The following table gives the elastic constant C13, shear modulus, volume per atom and elastic constant C44 of 13 crystals of space group P3m1. Every value in it was calculated with PBEsol in the unnamed plane-wave code.

| crystal | C13 (GPa) | shear modulus (GPa) | volume per atom (Å³) | C44 (GPa) |
|---|---|---|---|---|
| HfTaNbC3 | 182.64 | 221 | 11.36 | 250.5 |
| Pt2RhIr | 211.24 | 110 | 14.45 | 74.1 |
| HfMnN2 | 194.18 | 94 | 10.71 | 70.0 |
| AlGa2In3N6 | 96.17 | 71 | 13.23 | 57.4 |
| Y3ScGa4In4N12 | 97.59 | 64 | 11.84 | 77.3 |
| Ga2BSbAs2 | 33.78 | 52 | 21.04 | 44.6 |
| Al3AsP2 | 43.76 | 44 | 21.22 | 38.3 |
| GaInP2 | 37.38 | 39 | 22.69 | 32.4 |
| Ga6SbAs5 | 31.50 | 39 | 23.64 | 35.1 |
| In2BP3 | 49.98 | 31 | 20.59 | 33.7 |
| Ga3InSb2As2 | 26.53 | 31 | 26.97 | 25.5 |
| Zn4TeSe2S | 36.21 | 28 | 22.88 | 22.6 |
| InSbAsN | 39.28 | 20 | 22.29 | 24.2 |

Where the elastic constant C13 is higher, the volume per atom is mostly smaller. Not every pair fits. For Pt2RhIr and HfTaNbC3 the elastic constant C13 is 211.24 GPa and 182.64 GPa, the volume per atom 14.45 Å³ and 11.36 Å³, so Pt2RhIr has the larger volume per atom in spite of its higher elastic constant C13. GaInP2 and Ga2BSbAs2 break the tendency too. I get a higher elastic constant C13 for GaInP2 (37.38 GPa, compared with 33.78 GPa for Ga2BSbAs2), but the volume per atom of GaInP2 is larger, at 22.69 Å³ compared with 21.04 Å³. Of the crystals in the table, 5 contain arsenic. Their mean volume per atom is 23.03 Å³, against 15.97 Å³ for the remaining ones. If we sort the table by volume per atom, HfMnN2 comes at one end with 10.71 Å³ and Ga3InSb2As2 at the other with 26.97 Å³.